Collected below are 11 films that contain oxygen and their minimum direct gap and ionisation energy, each value the result of an LDA calculation in Quantum ESPRESSO 7.5.

```
crystal           crystal structure                    film  minimum direct gap (eV)  ionisation energy (eV)
Ga2O3(100)                     C2/m                  17.7 Å                      2.4                    7.30
Bi2SeO2(101)                 I4/mmm                   7.3 Å                      1.8                    4.95
HfTiO4(010)                      Pc                  14.7 Å                      2.7                    7.64
ZrO2(010)                    P2_1/c                   5.2 Å                      2.2                    4.04
Mg4ZnO5(001)                   Immm                  22.1 Å                      2.0                    4.91
SiO2(110)                    C222_1                   4.3 Å                      5.5                    8.67
Na2SO4(010)                    Fddd                   4.8 Å                      4.7                    6.70
ScAlCu2O4(11-20)              P-3m1                   4.5 Å                      1.5                    4.48
Ta2O5(010)                     Cmmm                  19.4 Å                      2.0                    5.92
GaAgO2(11-20)                  P3m1                   6.2 Å                      0.9                    6.36
LiNbO3(0001)                      –  9 Å, Li at the surface                      4.0                    7.03
```

Looking at ionisation energy alone, SiO2(110) leads with 8.67 eV, and ZrO2(010) trails with 4.04 eV. As a rule, minimum direct gap and ionisation energy rise together in this table. ZrO2(010) and GaAgO2(11-20) go against this tendency. ZrO2(010) has the larger minimum direct gap (2.2 eV against 0.9 eV), yet its ionisation energy is lower than that of GaAgO2(11-20): 4.04 eV compared with 6.36 eV.